The table below lists the effective electron mass and density of 16 crystals of three elements, all calculated with vdW-DF2 in SIESTA.

| crystal | structure | electron mass (mₑ) | density (g/cm³) |
|---|---|---|---|
| H9C14I | Pnma | 2.87 | 1.788 |
| CaZrO3 | Cm | 1.23 | 4.235 |
| MgZrO3 | Cm | 1.55 | 4.192 |
| SnSiO4 | C222_1 | 0.53 | 3.642 |
| SrWS4 | I4_1/a | 0.86 | 3.918 |
| VAsO5 | P-1 | 4.00 | 3.100 |
| WMoO6 | Amm2 | 0.47 | 5.214 |
| Li4PH | I4_1/a | 0.40 | 1.130 |
| Li4BrCl3 | Cmmm | 0.44 | 2.353 |
| SrZrO3 | Cm | 1.47 | 4.672 |
| Si2GeO6 | C2 | 0.56 | 3.138 |
| Ca3ZnO4 | P-43m | 0.36 | 3.017 |
| Ta2Zn2O7 | C2/m | 1.24 | 6.360 |
| ZnSnO2 | P4mm | 0.40 | 4.905 |
| B2PN | P-6m2 | 0.19 | 1.982 |
| Mg2Zn3O5 | R3m | 0.23 | 4.186 |

The density does not follow the effective electron mass in any evident way here. The crystals CaZrO3 and Ta2Zn2O7 have nearly the same effective electron mass (1.23 mₑ and 1.24 mₑ), but clearly different values of density (4.235 g/cm³ and 6.360 g/cm³).